**Distance to the site's neighbours and density of states near the Fermi level of point defects in crystals that contain sulfur**

The table lists distance to the site's neighbours and density of states near the Fermi level for 8 point defects in crystals that contain sulfur. All values were calculated with PBEsol in VASP 6.6.1.

```
crystal,crystal structure,defect,mean distance to neighbours (Å),DOS within 0.4 eV of the Fermi level (states/eV per atom)
Rh3Pb2S2,R-3m,"N-doped, cell of 28 atoms",2.01,0.5
Co3S4,Fd-3m,16.7% Ni,2.13,0.6
Co2NiS4,spinel,"In-doped, cell of 28 atoms",2.41,0.5
ZrWCS,P-6m2,"O-doped, cell of 32 atoms",2.51,0.4
ZrMoCS,P-6m2,25% P,2.53,0.5
NiSbS,P2_13,12.5% Pb,2.64,0.5
ReMoTe2S2,Imm2,"Sb-doped, cell of 24 atoms",2.67,0.4
Nb2CS2,–,"25% Sb, sheet",2.94,0.3
```

The distance to the site's neighbours is largest for Nb2CS2 with 25% Sb (2.94 Å) and smallest for N-doped Rh3Pb2S2 (2.01 Å). Where the distance to the site's neighbours is larger, the density of states near the Fermi level is mostly lower. Compare NiSbS with 12.5% Pb and O-doped ZrWCS. For NiSbS with 12.5% Pb, the distance to the site's neighbours is 2.64 Å, for O-doped ZrWCS it is 2.51 Å. So the distance to the site's neighbours of NiSbS with 12.5% Pb is larger. But the density of states near the Fermi level of NiSbS with 12.5% Pb, 0.5 states/eV per atom, is higher than that of O-doped ZrWCS, 0.4 states/eV per atom. Split the table by whether the crystals contain carbon. The 3 that do have a mean distance to the site's neighbours of 2.66 Å. The others have a mean of 2.37 Å.